Crystals of space group Pmmm compared by formation energy and density of states near the Fermi level

I run LDA calculations in GPAW for 10 crystals of space group Pmmm, and the table shows the resulting formation energy and density of states near the Fermi level. Unlike the other columns, the mean atomic mass follows directly from the formula.

| crystal | formation energy (eV/atom) | DOS within 0.2 eV of the Fermi level (states/eV per atom) | mean atomic mass (u) |
|---|---|---|---|
| Al5Cu | -0.03 | 0.34 | 33.08 |
| Ti3NbSi4 | -0.56 | 0.57 | 43.61 |
| Ti3VSi2Ge2 | -0.48 | 0.66 | 49.50 |
| Ti3NbSi2Ge2 | -0.51 | 0.61 | 54.74 |
| Ti3TaSi2Ge2 | -0.47 | 0.61 | 65.75 |
| Zn3SiTe | 0.24 | 0.30 | 70.36 |
| Pd3PbS4 | -0.38 | 0.37 | 81.84 |
| AlAgPbAs2 | 0.24 | 0.37 | 98.38 |
| LiCdAu2Pd4 | -0.24 | 0.41 | 117.37 |
| TaCoIrRu | -0.41 | 0.85 | 133.29 |

With one element going down a group (Ti3VSi2Ge2 -0.48 eV/atom, Ti3NbSi2Ge2 -0.51 eV/atom, Ti3TaSi2Ge2 -0.47 eV/atom), the formation energy changes direction along the way. Crystals with a higher formation energy mostly have a lower density of states near the Fermi level, though not without exception. Compare TaCoIrRu with Ti3NbSi4. The formation energy is -0.41 eV/atom for TaCoIrRu and -0.56 eV/atom for Ti3NbSi4. The density of states near the Fermi level is 0.85 states/eV per atom and 0.57 states/eV per atom. So TaCoIrRu has the higher formation energy and yet the higher density of states near the Fermi level. Of the crystals in the table, 4 contain titanium. Their mean formation energy is -0.51 eV/atom, against -0.10 eV/atom for the others.